Calculated minimum direct gaps for crystals that contain indium

For this table we calculated the minimum direct gaps of 10 crystals that contain indium, using r2SCAN+D3(BJ)-ATM as implemented in the unnamed plane-wave code. Structure relaxation was done in an earlier step, using PBEsol. Unlike the other columns, the mean atomic mass is worked out from the formula alone.

| crystal | structure | mean atomic mass (u) | minimum direct gap (eV) |
|---|---|---|---|
| ScInSiGeO7 | P1 | 33.86 | 4.0 |
| Sc2AlInN4 | Cm | 35.97 | 2.0 |
| Sc2GaInO6 | R3 | 37.04 | 4.6 |
| Sc3InN4 | R-3m | 38.21 | 2.1 |
| AlIn3O6 | Cm | 46.74 | 1.9 |
| ScInN2 | Cm | 46.95 | 1.9 |
| GaInN2 | Cm | 53.14 | 0.8 |
| AlGa2In2As5 | R3m | 77.07 | 0.4 |
| TaInN2 | P3m1 | 80.95 | 0.4 |
| AlIn4Sb2P3 | Cm | 82.27 | 0.3 |

The minimum direct gap mostly runs against the mean atomic mass: when the mean atomic mass is higher, the minimum direct gap is usually smaller. The trend does not hold for Sc2GaInO6 and ScInSiGeO7. Sc2GaInO6 has a higher mean atomic mass than ScInSiGeO7 (37.04 u and 33.86 u). Its minimum direct gap of 4.6 eV is still larger than the 4.0 eV of ScInSiGeO7. Averaged over the 3 crystals that contain oxygen, the minimum direct gap is 3.5 eV. For the remaining crystals it is 1.1 eV. If you sort by minimum direct gap, Sc2GaInO6 comes out on top with 4.6 eV, while AlIn4Sb2P3 sits at the bottom with 0.3 eV.